The bulk modulus and longitudinal speed of sound listed here for 17 crystals of space group Cm that contain phosphorus are calculated values (MACE-MPA-0, MACE).

```
crystal,bulk modulus (GPa),longitudinal speed of sound (km/s)
Cs4Si2As3P,23,2.9
In5As4P,56,4.1
AlGa3In2As5P,61,4.5
AlGa3In2As3P3,69,5.0
Al2Ga6As7P,72,5.1
Al4Ga4As5PN2,76,5.3
AlGa5AsP5,73,5.5
Al8In2SbAs4P5,79,5.9
TaNbP2,193,6.2
TaNbWAsP2,238,6.2
Al4As2PN,89,6.3
Al2Ga2InP5,85,6.3
CrWP4,156,6.4
Al2GaAsP2,88,6.5
Al4GaAsP4,92,7.1
Al4AsP3,95,7.5
AlB5As2P4,134,7.8
```

The bulk modulus ranges from 23 GPa for Cs4Si2As3P to 238 GPa for TaNbWAsP2. In this table, a higher bulk modulus usually comes with a higher longitudinal speed of sound. Not every pair fits. Although the bulk modulus of TaNbWAsP2 is higher than that of Al4GaAsP4 (238 GPa, 92 GPa), its longitudinal speed of sound, 6.2 km/s, is lower than the 7.1 km/s of Al4GaAsP4. Mean bulk modulus: 89 GPa for the 14 crystals that contain arsenic, 145 GPa for the remaining ones.

Some of these crystals exist only on paper, and calculations of this kind do not show which of them can be made.